## Overview of defect formation energy, maximum shift of a host atom, outward shift of the neighbours and gap between filled and empty levels for point defects in crystals that contain tungsten

This page gives calculated defect formation energy, maximum shift of a host atom, outward shift of the neighbours and gap between filled and empty levels for 13 point defects in crystals that contain tungsten. The calculations were done in the unnamed plane-wave code at the rVV10 level.

| crystal | crystal structure | defect | defect formation energy (eV) | max. shift of a host atom (Å) | mean outward shift of neighbours (Å) | gap between filled and empty levels (eV) |
|---|---|---|---|---|---|---|
| WMoTeSe3 | Cm | Te-on-Mo antisite (next to 5 Se and 1 Te), cell of 24 atoms | 4.659 | 0.373 | 0.228 | 0.02 |
| WMo3S8 | Imm2 | S vacancy (site 3 of 4), cell of 23 atoms | 3.144 | 0.042 | -0.034 | 0.27 |
| W3MoS8 | P-6m2 | S vacancy (site 2 of 4), cell of 47 atoms | 3.246 | 0.055 | -0.052 | 0.41 |
| WTeSe | P6_3mc | Se vacancy, cell of 23 atoms | 3.186 | 0.157 | -0.128 | 0.47 |
| WTeS | P-6m2 | W vacancy (next to 6 S), cell of 35 atoms | 4.187 | 0.236 | 0.199 | 0.00 |
| W4Se7S | Pm | Se vacancy (site 3 of 7), cell of 23 atoms | 2.809 | 0.099 | -0.077 | 0.38 |
| WMo3Te8 | Imm2 | Te vacancy (site 2 of 4), cell of 23 atoms | 2.716 | 0.104 | -0.087 | 0.14 |
| WMoSe2S2 | P3m1 | Se-on-Mo antisite, −1.5% biaxial strain in the (0001) plane, cell of 24 atoms | 5.921 | 0.241 | 0.167 | 0.08 |
| WMo3Te7Se | P3m1 | W-on-Te antisite (site 5 of 7), cell of 36 atoms | 4.295 | 0.171 | -0.171 | 0.00 |
| W3MoTe4Se4 | Pm | W-on-Te antisite (site 4 of 4), cell of 24 atoms | 3.857 | 0.413 | -0.034 | 0.03 |
| WMoSe3S | P3m1 | S vacancy, cell of 23 atoms | 3.355 | 0.057 | -0.019 | 0.06 |
| W2TeSe3 | Imm2 | Te-on-W antisite (site 2 of 3), cell of 24 atoms | 3.784 | 0.579 | 0.252 | 0.00 |
| W2MoS6 | Cm | W-on-S antisite (site 2 of 6), cell of 36 atoms | 6.024 | 0.153 | -0.015 | 0.24 |

On the whole, the gap between filled and empty levels and the maximum shift of a host atom move in opposite directions: a larger gap between filled and empty levels tends to come with a smaller maximum shift of a host atom. The trend breaks for the Se vacancy in WTeSe and the S vacancy in WMoSe3S. The Se vacancy in WTeSe has a gap between filled and empty levels of 0.47 eV and the S vacancy in WMoSe3S one of 0.06 eV, yet the maximum shift of a host atom is 0.157 Å for the Se vacancy in WTeSe and 0.057 Å for the S vacancy in WMoSe3S, so larger for the Se vacancy in WTeSe. The maximum shift of a host atom ranges from 0.042 Å for the S vacancy in WMo3S8 up to 0.579 Å for the Te-on-W antisite in W2TeSe3. Crystals that contain tellurium (7 of them) have a mean maximum shift of a host atom of 0.290 Å, compared with 0.108 Å for the others. For the defect energies, atoms are exchanged with the pure elements, and the defects carry no charge.